## The band gaps of crystals of the CsCl type

For 7 crystals of the CsCl type, the band gaps were calculated with HSE06 using the unnamed plane-wave code, and the results are collected in the following table. The column for mean atomic mass comes from the chemical formula alone and not from the calculations.

| crystal | mean atomic mass (u) | band gap (eV) |
|---|---|---|
| PbSe | 143 | 0.00 |
| BaS | 85 | 2.44 |
| LaN | 76 | 0.00 |
| LiBr | 43 | 4.17 |
| CaS | 36 | 2.25 |
| LiCl | 21 | 5.70 |
| LiF | 13 | 10.07 |

As a rule, though not without exceptions, the crystals whose mean atomic mass is higher are those whose band gap is smaller. A case that does not fit is that of BaS and LaN. The mean atomic mass is 85 u for BaS and 76 u for LaN, and the band gap is 2.44 eV and 0.00 eV, so the crystal with the higher mean atomic mass here has the larger band gap. If the table is divided into the 3 crystals that contain lithium and the others, the mean band gap of the two groups is 6.65 eV and 1.17 eV respectively. In the series LiF 10.07 eV, LiCl 5.70 eV, LiBr 4.17 eV, only one element changes, moving down a group of the periodic table, and the band gap falls at each step.